**Calculated shear modulus and Poisson's ratio for crystals that contain silicon**

The table gives calculated values of the shear modulus and Poisson's ratio for 17 crystals that contain silicon. The calculations were done in LAMMPS 22 Jul 2025 with rigid-ion Morse. Unlike the other columns, the mean atomic mass was not calculated in the runs but simply worked out from the formula.

```
crystal      structure  mean atomic mass (u)  shear modulus (GPa)  Poisson's ratio
TiSiO4             I-4                  23.3                   34           0.3567
ZrSi2GeO8         C2/m                  29.0                  134           0.3008
SiGe2SnO8          P-1                  35.0                  144           0.2738
Li4SiO4           Cmcm                  13.3                   44           0.3358
Mg3SiO5         P4/nmm                  20.1                   71           0.2911
Mg2Si2GeO8        C2/m                  23.5                   83           0.2489
Zn4SiSnO8        F-43m                  38.3                   52           0.3492
SiGe3O8           P2/m                  31.2                  156           0.2703
Sr2SiGeO6         Pmma                  37.2                  100           0.2930
Mg3ZnSi4O12         C2                  22.1                   57           0.2543
TiSiO4            Cmmm                  23.3                  129           0.2929
SnSiO4            Fmmm                  35.1                   16           0.4152
TiSiO4           F-43m                  23.3                   34           0.3572
Sc2SiGeO7           Cm                  27.5                   71           0.3096
TiSiGe2O8         Cmmm                  29.1                  151           0.2640
SiO2          P4_2/mnm                  20.0                  144           0.2908
TiSiSn2O8         Immm                  36.8                  121           0.2831
```

Looking at the shear modulus, the two ends of the range are SiGe3O8 with 156 GPa and SnSiO4 with 16 GPa. On the whole, the Poisson's ratio tends to be lower where the shear modulus is higher.

ZrSi2GeO8 and Mg3ZnSi4O12 go against this tendency. ZrSi2GeO8 has the higher shear modulus of the two (134 GPa against 57 GPa), but its Poisson's ratio (0.3008) is higher than that of Mg3ZnSi4O12 (0.2543). If the table is split, the 7 crystals that contain germanium give a mean shear modulus of 120 GPa, and the remaining crystals give 70 GPa.